What follows is a table of elastic constant C12, elastic constant C13, longitudinal speed of sound and effective electron mass for 15 crystals of three elements, computed with PBEsol in Quantum ESPRESSO 7.5.

```
crystal	structure	C12 (GPa)	C13 (GPa)	longitudinal speed of sound (km/s)	electron mass (mₑ)
ZrCdO3	R32	149.4	104.77	5.7	0.365
ZnGeN2	R-3m	127.7	95.11	7.0	0.426
ScInN2	P4/nmm	79.8	130.93	7.4	0.293
MgGeO2	R-3m	78.1	95.87	6.8	0.506
AlCuO2	R-3m	78.0	96.38	7.6	0.689
MoPbO4	I4_1/a	70.5	54.30	4.0	0.961
Al2InN3	I-4m2	61.2	146.07	7.8	0.205
ZnHgS2	P3m1	50.6	48.40	3.9	0.060
PbClF	P4/nmm	46.4	45.56	3.4	0.419
Be2HgS3	P3m1	44.7	50.26	5.1	0.227
Al4AsP3	P-4m2	35.4	63.00	7.2	0.302
RbScSe2	R-3m	22.9	25.47	4.2	0.605
KAsS2	R-3m	21.3	29.96	5.3	0.217
LiSbTe2	R-3m	19.7	21.89	3.3	0.147
NaReO4	I4_1/a	11.6	21.47	2.9	3.121
```

In this table, elastic constant C12 and effective electron mass don't appear to be related in any clear way. Of all entries, NaReO4 shows the largest effective electron mass, 3.121 mₑ, and ZnHgS2 the smallest, 0.060 mₑ.